# Computed formation energy and volume per atom for crystals of space group C2/m that contain oxygen

Using MACE 0.3.16 at the MACE-MPA-0 level, we calculated the formation energy and volume per atom of 13 crystals of space group C2/m that contain oxygen. The table summarizes the results.

```
crystal     formation energy (eV/atom)  volume per atom (Å³)
Hf5C5O2                        -1.3059                12.065
GaInSiO4                       -1.8963                14.835
LaY5Nb2O14                     -3.4480                13.778
LuYO3                          -3.7033                13.297
Cu2SeO5                        -0.7123                13.381
LaTaO4                         -3.3433                16.961
Li2PdO2                        -1.2467                10.757
InAg7O4                        -0.2332                19.020
YAlO3                          -3.2664                12.122
Al2Sn2O7                       -2.1439                13.142
Zn6CdO7                        -1.3709                10.675
HfTi3O8                        -3.2962                11.164
Ge3SnO8                        -1.7624                10.406
```

- With 19.020 Å³, InAg7O4 shows the largest volume per atom. Ge3SnO8 shows the smallest, with 10.406 Å³.
- Knowing the formation energy of a crystal in this table says little about its volume per atom.
- A nearly equal formation energy does not imply a similar volume per atom: LaTaO4 and HfTi3O8 show -3.3433 eV/atom and -3.2962 eV/atom, but 16.961 Å³ and 11.164 Å³.